Below are 11 sheets that contain chlorine with their density of states near the Fermi level and layer spacing. All values were calculated with PBE+D3(BJ) using VASP 6.6.1.

| crystal | form | DOS within 0.2 eV of the Fermi level (states/eV per atom) | layer spacing (Å) |
|---|---|---|---|
| ZrTiP2Cl2 | 2 layers | 0.1 | 7.29 |
| RuCl2O | 2 layers | 0.3 | 5.70 |
| TaPbPCl | 3 layers | 0.4 | 9.52 |
| Mg3CuCl8 | 2 layers | 0.4 | 5.84 |
| Nb3Cl8 | 3 layers | 0.5 | 6.13 |
| TaAsCl | 2 layers | 0.5 | 6.96 |
| TiClO | 2 layers | 0.5 | 7.54 |
| HfSbCl | 3 layers | 0.5 | 7.57 |
| ScCuAsCl | 2 layers | 0.9 | 7.04 |
| YInCl2 | turned 180°, Cl over Y | 1.0 | 9.01 |
| PtBrCl | parallel, Br over Cl | 2.0 | 6.11 |

PtBrCl has the highest density of states near the Fermi level (2.0 states/eV per atom), while ZrTiP2Cl2 has the lowest density of states near the Fermi level (0.1 states/eV per atom). The data show no evident relation between the layer spacing and the density of states near the Fermi level. Nb3Cl8 and PtBrCl have nearly the same layer spacing (6.13 Å and 6.11 Å) but clearly different density of states near the Fermi level: 0.5 states/eV per atom against 2.0 states/eV per atom.